## Point defects in crystals that contain iodine: gap between filled and empty levels, distance to the site's neighbours and change in volume per atom

Here we compare 8 point defects in crystals that contain iodine. For each, the table gives the gap between filled and empty levels, distance to the site's neighbours and change in volume per atom. These were calculated with r2SCAN, using VASP 6.6.1.

| crystal | crystal structure | defect | gap between filled and empty levels (eV) | mean distance to neighbours (Å) | change in volume (%) |
|---|---|---|---|---|---|
| NaIO2F2 | Cmcm | Hg-doped, cell of 24 atoms | 0.5 | 2.57 | 6.40 |
| Cs2TeI6 | Fm-3m | Hf-doped, cell of 36 atoms | 1.6 | 2.85 | -0.57 |
| BiSeI | Pnma | Br-doped, cell of 24 atoms | 1.9 | 3.04 | -0.98 |
| BaI2 | P-62m | Br-doped, cell of 27 atoms | 3.5 | 3.35 | -1.18 |
| CdHgPI | Pmm2 | 25% Al | 0.0 | 2.37 | -1.45 |
| CuI | zinc blende | Se-doped, cell of 32 atoms | 0.0 | 2.32 | -1.73 |
| Cs2PtI6 | Fm-3m | 16.7% Te | 0.0 | 2.65 | -1.84 |
| RbIO3 | R3m | 14.3% Ba | 0.0 | 3.06 | -1.89 |

Crystals with a larger change in volume per atom mostly have a larger gap between filled and empty levels as well. This is a tendency, not a strict rule. Compare Hg-doped NaIO2F2 with Br-doped BaI2. The change in volume per atom of Hg-doped NaIO2F2 is larger, 6.40 % against -1.18 %. But the gap between filled and empty levels of Hg-doped NaIO2F2 is smaller, 0.5 eV against 3.5 eV.